## Calculated defect formation energy and density of states near the Fermi level of point defects in crystals that contain zinc

In a series of GPAW calculations with r2SCAN, the defect formation energy and density of states near the Fermi level were determined for 7 point defects in crystals that contain zinc, and the table summarizes the outcome.

```
crystal  crystal structure                                                       defect  defect formation energy (eV)  DOS within 0.4 eV of the Fermi level (states/eV per atom)
LiZn2Ru            Heusler                          Ru-on-Li antisite, cell of 32 atoms                         0.733                                                       0.56
ZrZn2          cubic Laves                             B interstitial, cell of 25 atoms                         1.167                                                       0.72
MgZn2          cubic Laves                             H interstitial, cell of 25 atoms                         0.813                                                       0.24
HfZn2          cubic Laves                             B interstitial, cell of 25 atoms                         1.363                                                       0.70
ZnSnAs2                R3m  Zn-on-As antisite (next to 1 Sn and 3 Zn), cell of 28 atoms                         2.233                                                       0.21
Zn5Cd                P-6m2                   Zn vacancy (site 2 of 3), cell of 23 atoms                         0.201                                                       0.25
ZnAu             CsCl type                          Zn-on-Au antisite, cell of 32 atoms                         0.053                                                       0.22
```

The defect formation energy of the Zn-on-As antisite in ZnSnAs2, 2.233 eV, is the highest in the set, whereas that of the Zn-on-Au antisite in ZnAu, 0.053 eV, is the lowest. The values of density of states near the Fermi level give no useful indication of the defect formation energy within this set of crystals.

All defects considered are neutral, with energies given for atoms exchanged with the pure elements.